Computed formation energy and density of states near the Fermi level: crystals that contain cobalt

The table lists formation energy and density of states near the Fermi level for 8 crystals that contain cobalt, calculated with LDA in Quantum ESPRESSO. Mean atomic masses come from the formulas, not from the calculations.

| crystal | formation energy (eV/atom) | mean atomic mass (u) | DOS within 0.2 eV of the Fermi level (states/eV per atom) |
|---|---|---|---|
| CoWSi (half-Heusler) | −0.1637 | 90 | 1.36 |
| AlCo (CsCl type) | −0.6542 | 43 | 0.39 |
| CoNiSi2 (Pmn2_1) | −0.6376 | 43 | 0.32 |
| CoRu2 (P-62m) | 0.0885 | 87 | 1.14 |
| Al6CoPt (P-6m2) | −0.4652 | 52 | 0.35 |
| Al2Fe4Co (R-3m) | −0.2892 | 48 | 0.80 |
| Co2RuSi3 (P4/mmm) | −0.5733 | 51 | 0.49 |
| Co2IrSi6 (P-3m1) | −0.5707 | 53 | 0.32 |

Where the formation energy is higher, the mean atomic mass is usually higher too. An exception: Al2Fe4Co has a higher formation energy than Co2IrSi6 (−0.2892 eV/atom against −0.5707 eV/atom), while its mean atomic mass is lower (48 u against 53 u). The formation energy is highest for CoRu2, at 0.0885 eV/atom, and lowest for AlCo, at −0.6542 eV/atom.